Effective hole mass and band gap of crystals that contain hafnium

For 8 crystals that contain hafnium, the effective hole mass and band gap were calculated with r2SCAN, using VASP, and are listed in the table. These calculations start from structures that had already been relaxed with r2SCAN+D3(BJ). The mean atomic mass in the table follows from the chemical formula alone.

```
crystal,structure,mean atomic mass (u),hole mass (mₑ),band gap (eV)
ZrHfSe2S2,Cm,82.0,0.336,0.94
ZrHf4Se10,C2/m,106.3,0.541,0.77
ZrHf2Se2S4,C2/m,81.6,0.715,1.07
Zr2HfS6,P-3m1,61.5,0.788,1.18
HfSn2SeS5,P3m1,72.8,0.583,1.07
HfSn2S6,C2/m,67.6,0.755,1.04
Hf2Se3S,P3m1,104.3,0.281,0.79
Hf3SeS5,R3,86.1,0.751,1.27
```

As a rule, the effective hole mass is larger where the band gap is larger, though the trend is not strict. For ZrHf2Se2S4 and HfSn2S6, the relation is reversed. The band gap of ZrHf2Se2S4 is larger (1.07 eV against 1.04 eV), but its effective hole mass is smaller (0.715 mₑ against 0.755 mₑ). Of all entries, ZrHf4Se10 shows the smallest band gap, 0.77 eV, while Hf3SeS5 shows the largest, 1.27 eV.